**Calculated minimum direct gaps for crystals that contain tellurium**

Take 9 crystals that contain tellurium. Their minimum direct gaps were worked out with r2SCAN in GPAW, and that is what the table shows. All crystal structures had been relaxed with rVV10 before these calculations were run. The mean atomic mass column is different from the others, since it comes straight from the formula rather than from any calculation.

| crystal | structure | minimum direct gap (eV) | mean atomic mass (u) |
|---|---|---|---|
| GeTe | wurtzite | 1.4 | 100.1 |
| WTeSe | P6_3mc | 1.3 | 130.1 |
| MoTe2 | P6_3/mmc | 1.0 | 117.0 |
| Mo2TeS3 | P3m1 | 0.8 | 69.3 |
| Mo2Te3Se | P3m1 | 0.8 | 108.9 |
| GeTe | Pnma | 0.7 | 100.1 |
| GeSnTe2 | Pmn2_1 | 0.5 | 111.6 |
| ScGe2SbTe5 | P3m1 | 0.4 | 105.6 |
| WMoTe3S | P3m1 | 0.3 | 115.8 |

If you run down the column, GeTe (wurtzite) has the largest minimum direct gap at 1.4 eV, and WMoTe3S has the smallest at 0.3 eV. In this table the minimum direct gap and the mean atomic mass don't show any clear relation to each other.